**Defect formation energy and outward shift of the neighbours of nickel vacancies: calculated values**

Calculated values of the defect formation energy and outward shift of the neighbours are reported here for 6 nickel vacancies. All calculations were carried out in the unnamed code at the PBEsol level.

```
crystal    crystal structure                                                                  defect  defect formation energy (eV)  mean outward shift of neighbours (Å)
AlTlNi6N2             P4/mmm                             Ni vacancy (14-fold site), cell of 39 atoms                           0.8                                 -0.02
Al4NiPt3                  R3  Ni vacancy, −0.5% biaxial strain in the (0001) plane, cell of 31 atoms                           1.2                                 -0.01
NiPdGe2               Pmn2_1                                            Ni vacancy, cell of 31 atoms                           1.3                                 -0.02
FeNi6Pt               P4/mmm                    Ni vacancy (next to 8 Ni and 4 Pt), cell of 31 atoms                           1.5                                 -0.02
Fe7Ni                   Cmmm                                            Ni vacancy, cell of 31 atoms                           2.0                                 -0.09
FeNi                    Fmmm                    Ni vacancy (next to 6 Fe and 6 Ni), cell of 31 atoms                           2.0                                 -0.03
```

The smallest outward shift of the neighbours was calculated for the Ni vacancy in Fe7Ni and the largest for the Ni vacancy in Al4NiPt3, with values of -0.09 Å and -0.01 Å respectively. Where the defect formation energy is higher, the outward shift of the neighbours is mostly smaller.

Against the trend, a higher defect formation energy is found for the Ni vacancy in Al4NiPt3 than for the Ni vacancy in AlTlNi6N2 (1.2 eV and 0.8 eV), whereas the outward shift of the neighbours of the Ni vacancy in Al4NiPt3 is larger: -0.01 Å, compared with -0.02 Å. For the 3 entries that contain iron, the mean outward shift of the neighbours comes to -0.05 Å. The other entries give a mean of -0.02 Å. Neutral defects are considered throughout, with energies referred to the pure elements as the source and sink of the exchanged atoms.